Maximum gap near the Fermi level and maximum atomic spin moment of point defects in crystals that contain bromine

The table holds the maximum gap near the Fermi level and maximum atomic spin moment of 7 point defects in crystals that contain bromine. All values are my own calculations with LDA, run in SIESTA. The crystal structures were relaxed beforehand with PBEsol, not with the method used here.

| crystal | crystal structure | defect | max. gap near the Fermi level (eV) | max. spin moment of an atom (μB) |
|---|---|---|---|---|
| Ca2BrN | R-3m | Br interstitial, +2.25% biaxial strain in the (0001) plane, cell of 29 atoms | 1.50 | 0.7 |
| Cs2Mg2I3Br3 | P-6m2 | Al-doped, cell of 30 atoms | 2.12 | 0.4 |
| Sr2BBrN2 | R-3m | S-doped, cell of 24 atoms | 2.56 | 0.2 |
| SrLi4Se2Br2 | P4/mmm | Sb-doped, cell of 36 atoms | 0.93 | 0.6 |
| Rb2IBrO6 | R3m | 4.17% N | 2.03 | 0.8 |
| Cs3ZnBr5 | I4/mcm | Al-doped, cell of 36 atoms | 2.90 | 0.4 |
| CsBr | CsCl type | Te-doped, cell of 32 atoms | 3.25 | 0.8 |

Of all entries, Te-doped CsBr comes out with the largest maximum gap near the Fermi level (3.25 eV), while Sb-doped SrLi4Se2Br2 has the smallest (0.93 eV). There is no clear tendency linking the maximum atomic spin moment to the maximum gap near the Fermi level among these crystals.